# The density, volume per atom, formation energy and density of states near the Fermi level of crystals of space group Cm that contain sulfur

Using GPAW 26.7.0 with PBE+D3(BJ), the density, volume per atom, formation energy and density of states near the Fermi level were calculated for 10 crystals of space group Cm that contain sulfur, and the results are gathered in the table.

```
crystal     density (g/cm³)  volume per atom (Å³)  formation energy (eV/atom)  DOS within 0.2 eV of the Fermi level (states/eV per atom)
PtIrTe2S2             9.828                19.898                       -0.36                                                       0.28
Ta3TeS5               7.427                20.637                       -1.02                                                       0.34
ReMo2Se3S3            7.194                18.240                       -0.65                                                       0.46
NbWS4                 6.316                17.745                       -1.07                                                       0.45
TaMoS4                6.310                17.769                       -1.10                                                       0.45
VWS4                  6.015                16.704                       -0.97                                                       0.48
Ta2AsPS6              5.539                19.791                       -0.55                                                       0.51
NbSnSe2S2             5.354                22.417                       -0.66                                                       0.40
NbSn2Se2S4            4.990                22.794                       -0.62                                                       0.23
ZrMo2S6               4.818                18.210                       -1.10                                                       0.61
```

At one end of the range sits NbSn2Se2S4, with a volume per atom of 22.794 Å³. At the other end is VWS4, with 16.704 Å³. There is a general trend for the density of states near the Fermi level to be lower where the volume per atom is larger. Not every crystal follows this pattern. Compare Ta2AsPS6 and NbWS4, whose volume per atom values are 19.791 Å³ and 17.745 Å³, respectively. Although the volume per atom of Ta2AsPS6 is larger, its density of states near the Fermi level (0.51 states/eV per atom) is higher than that of NbWS4 (0.45 states/eV per atom). We see a further exception when comparing NbSnSe2S2 with PtIrTe2S2. The volume per atom is larger for NbSnSe2S2 than for PtIrTe2S2 (22.417 Å³ and 19.898 Å³), whereas the density of states near the Fermi level of NbSnSe2S2, 0.40 states/eV per atom, is higher than the 0.28 states/eV per atom of PtIrTe2S2. A close match in volume per atom does not guarantee a similar density of states near the Fermi level. For PtIrTe2S2 and Ta2AsPS6, the volume per atom is 19.898 Å³ and 19.791 Å³, while the density of states near the Fermi level is 0.28 states/eV per atom and 0.51 states/eV per atom. Of the crystals in the table, 3 contain selenium. Their mean volume per atom is 21.150 Å³, against 18.679 Å³ for the others.